## Lattice parameter c, density and mean nearest-neighbour distance for a set of crystals of space group P6_222 that contain silicon

This table holds calculated lattice parameter c, density and mean nearest-neighbour distance for 8 crystals of space group P6_222 that contain silicon. The calculations used MACE-MPA-0 and were run in MACE 0.3.16. The atomic mass column is taken from the formula. It was not calculated.

| crystal | c (Å) | density (g/cm³) | mean atomic mass (u) | mean nearest-neighbour distance (Å) |
|---|---|---|---|---|
| NbSi2 | 6.6398 | 5.6 | 49.7 | 2.59 |
| TaSi2 | 6.6287 | 9.1 | 79.0 | 2.59 |
| WSi2 | 6.5522 | 9.9 | 80.0 | 2.55 |
| MoSi2 | 6.5184 | 6.3 | 50.7 | 2.54 |
| TiSi2 | 6.4783 | 4.1 | 34.7 | 2.54 |
| VSi2 | 6.3141 | 4.7 | 35.7 | 2.47 |
| CrSi2 | 6.2472 | 5.0 | 36.1 | 2.45 |
| SiO2 | 5.5891 | 2.4 | 20.0 | 1.62 |

For NbSi2 the lattice parameter c is 6.6398 Å, the largest value here. For SiO2 it is 5.5891 Å, the smallest value. The mean nearest-neighbour distance and the lattice parameter c tend to increase together in this table. Consider CrSi2 6.2472 Å, MoSi2 6.5184 Å, WSi2 6.5522 Å. Only one element differs, moving down a group, and the lattice parameter c rises throughout.